Listed here are 9 crystals of space group P-4m2 that contain oxygen together with their band gap and volume per atom. The calculations used PBE as implemented in GPAW. Mean atomic masses come straight from the formulas, not from the calculations.

| crystal | band gap (eV) | volume per atom (Å³) | mean atomic mass (u) |
|---|---|---|---|
| TaAlO4 | 3.00 | 10.1 | 45 |
| ScTaO4 | 2.57 | 10.8 | 48 |
| ZrTiO4 | 2.40 | 10.8 | 34 |
| Hf3TiO8 | 2.28 | 11.0 | 59 |
| Hf3NbO8 | 0.00 | 11.2 | 63 |
| Zr2HfNbO8 | 0.00 | 11.2 | 48 |
| InCuH2O2 | 0.00 | 11.3 | 35 |
| ZnGeO2 | 0.00 | 14.4 | 43 |
| Zn2SO | 0.54 | 15.9 | 45 |

On the whole, band gap runs against volume per atom: where the volume per atom is larger, the band gap tends to be smaller. Compare Zn2SO with Hf3NbO8. Zn2SO has the larger volume per atom, 15.9 Å³ against 11.2 Å³, and still its band gap of 0.54 eV is larger than the 0.00 eV of Hf3NbO8.